## Calculated density, shear modulus and bulk modulus of crystals of space group Cm

I run MACE-MPA-0 calculations in MACE for 15 crystals of space group Cm, and the table shows the resulting density, shear modulus and bulk modulus. Calculations of this kind cannot show that all of these crystals can be made. Some of them exist only on paper.

<table>
<tr><th>crystal</th><th>density (g/cm³)</th><th>shear modulus (GPa)</th><th>bulk modulus (GPa)</th></tr>
<tr><td>Ir4SiGe3</td><td>13.1</td><td>72.39</td><td>169</td></tr>
<tr><td>Ta3NbC5</td><td>10.4</td><td>141.92</td><td>225</td></tr>
<tr><td>TaNb2C3</td><td>9.5</td><td>84.05</td><td>320</td></tr>
<tr><td>Co3RuSi2Ge2</td><td>7.5</td><td>72.03</td><td>179</td></tr>
<tr><td>Ga3InBi4</td><td>7.1</td><td>14.28</td><td>38</td></tr>
<tr><td>Co5Pd3Si8</td><td>6.8</td><td>69.96</td><td>171</td></tr>
<tr><td>Ba3HfTi2O9</td><td>6.6</td><td>49.59</td><td>104</td></tr>
<tr><td>Al5Cu3Rh2</td><td>6.1</td><td>61.31</td><td>130</td></tr>
<tr><td>Ge4Sn3C3</td><td>6.1</td><td>32.44</td><td>99</td></tr>
<tr><td>ZnSnO3</td><td>5.9</td><td>33.81</td><td>98</td></tr>
<tr><td>YAl2Ga4InN8</td><td>5.3</td><td>68.43</td><td>142</td></tr>
<tr><td>Y3TiO6</td><td>4.8</td><td>55.67</td><td>127</td></tr>
<tr><td>Al2BSb2As</td><td>4.5</td><td>27.83</td><td>69</td></tr>
<tr><td>Ga6In2SbAsP6</td><td>4.5</td><td>34.57</td><td>68</td></tr>
<tr><td>Si4Ge2SnC</td><td>4.0</td><td>34.46</td><td>75</td></tr>
</table>

The bulk modulus is highest for TaNb2C3, at 320 GPa, and lowest for Ga3InBi4, at 38 GPa. I see a tendency for the shear modulus to be higher in crystals whose bulk modulus is higher.

Against this tendency, Ge4Sn3C3 has a higher bulk modulus than Ga6In2SbAsP6 (99 GPa against 68 GPa) and yet a lower shear modulus (32.44 GPa against 34.57 GPa). Averaged over the crystals that contain indium, 3 in all, the bulk modulus is 83 GPa. For the rest it is 147 GPa.